### Computed electron affinity, minimum direct gap, ionisation energy and surface energy of films with (100) faces

For 9 films with (100) faces, the table gives the electron affinity, minimum direct gap, ionisation energy and surface energy that SIESTA yields at the PBE+D3 level.

\begin{tabular}{lrrrrrr}
\hline
crystal & crystal structure & film & electron affinity (eV) & minimum direct gap (eV) & ionisation energy (eV) & surface energy (J/m²) \\
\hline
NaZnP(100) & P4/nmm & 6.0 Å & 3.15 & 0.5 & 3.6 & 0.97 \\
ZnSnO3(100) & C2/m & 12.6 Å & 5.64 & 0.5 & 6.1 & 0.97 \\
AgP2(100) & P2\_1/c & 11.3 Å & 2.72 & 1.1 & 3.8 & 0.65 \\
AlGa4As4P(100) & I-4m2 & 8.0 Å & 3.83 & 1.3 & 5.0 & 0.84 \\
MgPbO2(100) & P4/nmm & 6.4 Å & 3.35 & 1.4 & 4.6 & 1.05 \\
LaSbO4(100) & Pbcn & 8.1 Å & 4.31 & 2.1 & 6.4 & 1.35 \\
CaHgF4(100) & Cmmm & 10.9 Å & 5.63 & 2.2 & 7.6 & 0.57 \\
SiGeO4(100) & Cmmm & 6.1 Å & 5.34 & 2.7 & 8.1 & 1.25 \\
CdSO4(100) & Pmn2\_1 & 6.6 Å & 4.80 & 3.1 & 7.4 & 0.62 \\
\hline
\end{tabular}

The table places ZnSnO3(100) at the top in electron affinity, with 5.64 eV, and AgP2(100) at the bottom, with 2.72 eV. A larger electron affinity tends to go with a higher ionisation energy in this set. One exception involves ZnSnO3(100) and SiGeO4(100). The electron affinity of ZnSnO3(100) is larger (5.64 eV against 5.34 eV), but its ionisation energy is lower (6.1 eV against 8.1 eV).